## The formation energy and band gap of crystals that contain oxygen

For 12 crystals that contain oxygen, the following table gives the formation energy and band gap as calculated with r2SCAN in VASP 6.6.1.

```
crystal       structure  formation energy (eV/atom)  band gap (eV)
Ba2NbO4          I4/mmm                      -3.072            0.0
Nb2O5              P2/m                      -2.923            2.1
Ta2PdO6        P4_2/mnm                      -2.412            0.0
Ba2IrO4          I4/mmm                      -2.152            0.0
Rb8SiGeO8            P1                      -1.985            3.0
Mg2SO            P4/mmm                      -1.958            4.0
BaPdO2           P4/mmm                      -1.762            0.0
TaTl3O4           I-43m                      -1.688            2.8
Cd2As2O7           C2/m                      -1.438            2.4
Zn2PbO4            Cmmm                      -1.353            0.3
GaCd2AuO4          Aem2                      -1.080            0.0
Pb2BiSb3S6O6         P1                      -0.783            0.8
```

The formation energy is highest for Pb2BiSb3S6O6, at -0.783 eV/atom, and lowest for Ba2NbO4, at -3.072 eV/atom. The table shows no clear relation between the band gap and the formation energy.